# Table of minimum direct gap, mean nearest-neighbour distance, lattice parameter c and formation energy: crystals of space group I4mm

The minimum direct gap, mean nearest-neighbour distance, lattice parameter c and formation energy of 6 crystals of space group I4mm were computed with VASP, using SCAN, and are shown in the following table.

| crystal | minimum direct gap (eV) | mean nearest-neighbour distance (Å) | c (Å) | formation energy (eV/atom) |
|---|---|---|---|---|
| ScAlGaN3 | 1.234 | 2.024 | 12.6250 | -1.21 |
| YScInN3 | 1.087 | 2.268 | 14.0060 | -1.34 |
| LaMgAlO4 | 3.480 | 1.872 | 11.4741 | -2.78 |
| LaMgScO4 | 3.354 | 1.978 | 11.8076 | -3.34 |
| LaLuMgO4 | 3.447 | 2.044 | 12.0130 | -3.44 |
| LaYMgO4 | 3.311 | 2.069 | 12.1448 | -3.52 |

No crystal in the table exceeds the minimum direct gap of LaMgAlO4, which is 3.480 eV, and none falls below that of YScInN3, which is 1.087 eV. Crystals with a larger lattice parameter c mostly have a smaller minimum direct gap. The tendency does not hold for LaLuMgO4 and LaMgScO4. With 12.0130 Å against 11.8076 Å, LaLuMgO4 has the larger lattice parameter c, but with 3.447 eV against 3.354 eV, its minimum direct gap is larger. The 3 crystals that contain scandium have a mean minimum direct gap of 1.892 eV. For the others, the mean is 3.413 eV.